Results for crystals that contain gallium: bulk modulus and Young's modulus

For 16 crystals that contain gallium, the bulk modulus and Young's modulus were calculated with MACE-MPA-0 using MACE 0.3.16. The results are collected in the following table.

```json
[
  {"crystal": "Cs2LiGaI6", "structure": "P4/mmm", "bulk modulus (GPa)": 6.8, "Young's modulus (GPa)": 11},
  {"crystal": "AlGa2InSe6", "structure": "Cm", "bulk modulus (GPa)": 45.5, "Young's modulus (GPa)": 48},
  {"crystal": "Ga2In2Sb3As", "structure": "R3m", "bulk modulus (GPa)": 45.6, "Young's modulus (GPa)": 54},
  {"crystal": "Al4Ga3Tl", "structure": "R-3m", "bulk modulus (GPa)": 47.6, "Young's modulus (GPa)": 26},
  {"crystal": "Ga2Cu2TeS3", "structure": "C2", "bulk modulus (GPa)": 61.2, "Young's modulus (GPa)": 68},
  {"crystal": "GaInP2", "structure": "P-4m2", "bulk modulus (GPa)": 74.5, "Young's modulus (GPa)": 93},
  {"crystal": "Ga3Fe3N4Cl4", "structure": "Imm2", "bulk modulus (GPa)": 80.9, "Young's modulus (GPa)": 59},
  {"crystal": "Sc2Nb2AlGa3Sb4", "structure": "Cm", "bulk modulus (GPa)": 86.8, "Young's modulus (GPa)": 90},
  {"crystal": "GaNi2As", "structure": "Pmn2_1", "bulk modulus (GPa)": 110.7, "Young's modulus (GPa)": 114},
  {"crystal": "Y2GaTlO6", "structure": "R3", "bulk modulus (GPa)": 137.4, "Young's modulus (GPa)": 129},
  {"crystal": "AlGaCu2O4", "structure": "P-3m1", "bulk modulus (GPa)": 151.2, "Young's modulus (GPa)": 169},
  {"crystal": "AlGa4InN6", "structure": "Cm", "bulk modulus (GPa)": 155.1, "Young's modulus (GPa)": 234},
  {"crystal": "Al3Ga2InN6", "structure": "P31m", "bulk modulus (GPa)": 167.9, "Young's modulus (GPa)": 245},
  {"crystal": "Al4GaIn3O12", "structure": "R3", "bulk modulus (GPa)": 179.0, "Young's modulus (GPa)": 238},
  {"crystal": "Sc4GaInN6", "structure": "Pm", "bulk modulus (GPa)": 185.0, "Young's modulus (GPa)": 270},
  {"crystal": "YAl4GaN6", "structure": "C2", "bulk modulus (GPa)": 207.9, "Young's modulus (GPa)": 229}
]
```

The crystals Sc4GaInN6 and Cs2LiGaI6 mark the two ends of the range in Young's modulus, with 270 GPa and 11 GPa, respectively. The bulk modulus and the Young's modulus show a broad tendency to go together. Crystals with a higher bulk modulus mostly also have a higher Young's modulus. A counterexample is provided by YAl4GaN6 and Al3Ga2InN6. The former has the higher bulk modulus, 207.9 GPa as opposed to 167.9 GPa, but the lower Young's modulus, 229 GPa as opposed to 245 GPa.